Band gaps for a set of crystals of space group R-3m that contain gallium

Using SIESTA 5.4.2 with LDA, we calculated the band gaps of 8 crystals of space group R-3m that contain gallium. The results are tabulated here. Crystal structures were relaxed beforehand with r2SCAN. Unlike the other columns, the mean atomic mass comes from the formula alone.

| crystal | mean atomic mass (u) | band gap (eV) |
|---|---|---|
| AlGaRh2 | 75.63 | 0.0 |
| Ga | 69.72 | 0.0 |
| Li3Ga2 | 32.05 | 0.0 |
| Ga4I7 | 106.11 | 0.6 |
| Ga4Br7 | 76.20 | 1.9 |
| GaFe6Si | 54.11 | 0.0 |
| ScGaN2 | 35.67 | 0.7 |
| Ga4Cl7 | 47.91 | 2.8 |

Across these crystals, band gap does not follow mean atomic mass in any evident way. Nearly the same mean atomic mass (75.63 u, 76.20 u) does not imply similar band gap, as AlGaRh2 (0.0 eV) and Ga4Br7 (1.9 eV) show.